Each row is one of 8 films with (11-20) faces, with its band gap and electron affinity as calculated with vdW-DF-cx in SIESTA.

| crystal | crystal structure | film | band gap (eV) | electron affinity (eV) |
|---|---|---|---|---|
| InCuO2(11-20) | R3m | 3.5 Å | 0.6 | 4.49 |
| GaInTe2(11-20) | R-3m | 4.3 Å | 0.7 | 4.68 |
| Al2CuAgO4(11-20) | P-6m2 | 4.4 Å | 1.0 | 3.77 |
| SrCd2SbP(11-20) | P3m1 | 4.5 Å | 1.2 | 3.16 |
| InGaZnO4(11-20) | R3m | 6.6 Å | 1.6 | 4.81 |
| LiAgCl2(11-20) | R3m | 6.0 Å | 3.0 | 3.54 |
| KCaCO3F(11-20) | P-6m2 | 7.7 Å | 4.2 | 1.45 |
| LiCl(11-20) | wurtzite | 5.9 Å | 6.0 | 1.35 |

Broadly, crystals with a larger band gap have a smaller electron affinity, though not every pair follows this. Not every pair fits. With 1.6 eV, InGaZnO4(11-20) has a larger band gap than InCuO2(11-20) (0.6 eV), and still its electron affinity of 4.81 eV is larger than that of InCuO2(11-20), 4.49 eV. If we look down the electron affinity column, InGaZnO4(11-20) has the largest electron affinity, 4.81 eV, while LiCl(11-20) has the smallest electron affinity, 1.35 eV.